# Calculated volume per atom and density for crystals that contain potassium

Calculations with PET-OMat-S in UPET were carried out for 10 crystals that contain potassium, and the resulting volume per atom and density are collected in the table. The column with the mean atomic mass is derived from the formula, not from the calculated results.

```
crystal	structure	volume per atom (Å³)	density (g/cm³)	mean atomic mass (u)
K6InAs3	P2_1/m	34.73	2.7	57
K2Hg3Ge2Se8	C2	31.80	5.1	97
CsK3Li2La2Cl12	P-4m2	30.59	2.6	48
K2AgCl3	I4/mmm	28.83	2.8	49
KCoS2	C2/c	23.87	2.8	41
KNaSi7	P3m1	19.99	2.4	29
K3FeF6	Fm-3m	17.78	2.7	29
K2CdSe2O6	R-3m	17.12	3.9	40
KNiF3	P4/mmm	13.47	3.8	31
K3TaV2O9	P4/mmm	12.06	5.0	36
```

Of all entries, K6InAs3 has the largest volume per atom, at 34.73 Å³, while K3TaV2O9 has the smallest volume per atom, at 12.06 Å³. Where a crystal has a larger volume per atom than another, its mean atomic mass is in most cases higher as well. Exceptions exist, such as KNaSi7 compared with K3TaV2O9. The volume per atom of KNaSi7 (19.99 Å³) is larger than that of K3TaV2O9 (12.06 Å³), but its mean atomic mass (29 u) is lower than 36 u.